Distance to the site's neighbours and change in volume per atom of point defects in crystals that contain tantalum

Here we have 15 point defects in crystals that contain tantalum, and for each one the distance to the site's neighbours and change in volume per atom were calculated with MACE-MPA-0, using MACE.

| crystal | crystal structure | defect | mean distance to neighbours (Å) | change in volume (%) |
|---|---|---|---|---|
| Ca2Ta2O7 | Fd-3m | S-doped, cell of 44 atoms | 2.3422 | 2.6 |
| HfTa2NbC4 | Cmmm | 25% Zr | 2.3156 | 1.9 |
| TaC | rock salt | Sb-doped, cell of 54 atoms | 2.2598 | 0.9 |
| TiTaMo6 | P4/mmm | Pb-doped, cell of 32 atoms | 2.8237 | 1.3 |
| TaWCN | Pmm2 | B-doped, cell of 32 atoms | 2.2070 | 0.6 |
| Ta2WMoP4 | Cm | 25% As | 2.5357 | 2.8 |
| ScTaO4 | Cmmm | F-doped, −3% biaxial strain in the (100) plane, cell of 24 atoms | 2.1355 | -0.4 |
| TaNb2N3 | Amm2 | 11.1% W | 2.2125 | -0.3 |
| HfTaNb2N4 | P3m1 | S-doped, cell of 32 atoms | 2.3737 | 2.7 |
| LaYTa2O8 | P2 | Zr-doped, cell of 24 atoms | 2.1526 | 2.3 |
| TiTaSi2 | Immm | Sb-doped, +1% biaxial strain in the (010) plane, cell of 32 atoms | 2.9733 | 3.5 |
| TaW2Mo2N5 | P-6m2 | Nb-doped, cell of 40 atoms | 2.2161 | 0.6 |
| YTaO4 | P2/c | H-doped, cell of 24 atoms | 1.8753 | -1.4 |
| LiTaO3 | R3c | Pb-doped, cell of 40 atoms | 2.1576 | 1.9 |
| TaNb2CN2 | I4mm | P-doped, cell of 30 atoms | 2.4509 | 2.5 |

The distance to the site's neighbours and the change in volume per atom go the same way on the whole, in that the larger the one, the larger the other, as a rule rather than without fail. Compare Sb-doped TaC with Zr-doped LaYTa2O8. The distance to the site's neighbours is larger for Sb-doped TaC (2.2598 Å against 2.1526 Å), but the change in volume per atom of Sb-doped TaC is smaller (0.9 % against 2.3 %).